**Crystals that contain copper: density, maximum zone-centre phonon frequency without LO shift and Young's modulus**

Below are 11 crystals that contain copper with their density, maximum zone-centre phonon frequency without LO shift and Young's modulus. I computed every value in the unnamed code at the HSE06 level.

| crystal | structure | density (g/cm³) | max. phonon at Γ, no LO shift (cm⁻¹) | Young's modulus (GPa) |
|---|---|---|---|---|
| MgScCu2 | Heusler | 4.94 | 267 | 94 |
| InNiCuPd | Pmmm | 9.99 | 221 | 155 |
| SrCuPdGe2 | I-4m2 | 6.91 | 200 | 97 |
| NiCuPd4Sn2 | Pmmm | 10.77 | 215 | 143 |
| Cu3N | ReO3 type | 6.11 | 661 | 112 |
| BeCu3Te4 | P-43m | 6.04 | 475 | 33 |
| SrZnCuGe2 | I-4m2 | 6.16 | 227 | 120 |
| Sr2NiCuAs2 | P-6m2 | 5.62 | 223 | 94 |
| TiCu3 | Fm-3m | 7.67 | 267 | 100 |
| NbCu6Mo | P4/mmm | 9.10 | 249 | 147 |
| Sr2NiCuSb2 | P-6m2 | 5.79 | 205 | 73 |

I find the highest Young's modulus for InNiCuPd (155 GPa) and the lowest Young's modulus for BeCu3Te4 (33 GPa). Crystals with a higher density mostly have a higher Young's modulus as well. This does not hold for BeCu3Te4 and MgScCu2: BeCu3Te4 has the higher density of the two, 6.04 g/cm³ against 4.94 g/cm³, and still the lower Young's modulus, 33 GPa against 94 GPa. For the 3 crystals that contain palladium, the Young's modulus averages 132 GPa, against 97 GPa for the remaining ones. Although Cu3N (6.11 g/cm³) and BeCu3Te4 (6.04 g/cm³) are close in density, their Young's modulus differs clearly, with 112 GPa for Cu3N against 33 GPa for BeCu3Te4.

I should point out that these calculations say nothing about whether every crystal listed can actually be made. Some are known only on paper.